Electron affinity, minimum direct gap and ionisation energy across films with (100) faces

This page collects 12 films with (100) faces together with their electron affinity, minimum direct gap and ionisation energy, which we calculated with PBEsol using GPAW. Before these calculations, all structures were relaxed with PBE.

```
crystal          crystal structure                    film  electron affinity (eV)  minimum direct gap (eV)  ionisation energy (eV)
Zr3Se2O4(100)                    –  7 Å, Se at the surface                     5.3                     0.20                     5.5
Si2GeC(100)                 Pmn2_1                   3.4 Å                     4.1                     1.05                     4.9
Al4GaP5(100)                   I-4                   8.7 Å                     4.8                     0.98                     5.5
Ga2InAsP2(100)                Imm2                   6.1 Å                     4.7                     0.93                     5.2
Al6Sb2AsP3(100)                 C2                  18.4 Å                     4.5                     0.70                     5.2
ZrO2(100)                 P4_2/nmc                   5.4 Å                     2.4                     2.63                     5.0
SiGe6(100)                    C2/m        16.3 Å, H-capped                     3.9                     0.74                     4.4
CsClO3(100)                 Pmn2_1                   9.8 Å                     1.1                     5.27                     6.2
SnO2(100)                        –   7 Å, O at the surface                     6.4                     1.51                     7.8
AuPS4(100)                     I-4                  13.1 Å                     5.0                     0.49                     5.5
ZrHfO4(100)                  I-4m2                   6.0 Å                     2.9                     3.80                     6.5
SnPbSe2(100)                P4/nmm                   4.3 Å                     3.4                     1.43                     4.7
```

Sorting the table by electron affinity shows the minimum direct gap mostly falling, so crystals with a larger electron affinity usually have a smaller minimum direct gap. One exception to this is SnO2(100), which has a larger electron affinity than Al6Sb2AsP3(100) (6.4 eV against 4.5 eV), yet its minimum direct gap of 1.51 eV is larger than the 0.70 eV of Al6Sb2AsP3(100).